**Band gaps in crystals of space group C2**

The table lists the band gaps of 10 crystals of space group C2, calculated with PBEsol in SIESTA 5.4.2. Before these calculations, the structures were relaxed with PBE. The mean atomic mass needs no calculation, since it follows from each formula.

| crystal | band gap (eV) | mean atomic mass (u) |
|---|---|---|
| Hf2Ta3WC6 | 0.00 | 96.3 |
| GaInAs2 | 0.00 | 83.6 |
| HfTiSi2Ge2 | 0.00 | 71.3 |
| ZrWS4 | 0.00 | 67.2 |
| Mg6BiSbAs2 | 0.51 | 62.6 |
| Mg2SiSnAs4 | 0.82 | 61.9 |
| LaYNb2O8 | 3.68 | 45.1 |
| Mg2SiSnP4 | 1.55 | 39.9 |
| Si3Ge | 0.00 | 39.2 |
| Mg2SiSnN4 | 2.15 | 31.4 |

A larger band gap tends to come with a lower mean atomic mass. Compare Mg6BiSbAs2 and Si3Ge. With 0.51 eV, the band gap of Mg6BiSbAs2 is larger than the 0.00 eV of Si3Ge, yet its mean atomic mass, 62.6 u, is higher than 39.2 u. In Mg2SiSnN4 2.15 eV, Mg2SiSnP4 1.55 eV, Mg2SiSnAs4 0.82 eV, each step down the group lowers the band gap. Measured band gaps are usually larger than those calculated with PBEsol.